Please find below the band gap and lattice parameter a of 10 crystals of space group Pm-3m that contain oxygen, which I calculated with PBEsol in GPAW.

```
crystal	band gap (eV)	a (Å)
Mg3ZnO4	2.21	4.2314
Sr4TeO3	2.14	5.7055
SrMg3O4	2.03	4.5674
Ca3ZnO4	1.14	4.6653
K3BrO	0.93	5.1644
K3AuO	0.49	5.1944
Zn3CdO4	0.00	4.4002
Cd3SnO	0.00	4.6140
Hf3NbO8	0.00	5.0221
Sr3ZnO4	0.00	4.9772
```

Across these crystals, the band gap and the lattice parameter a vary without any clear relation to each other.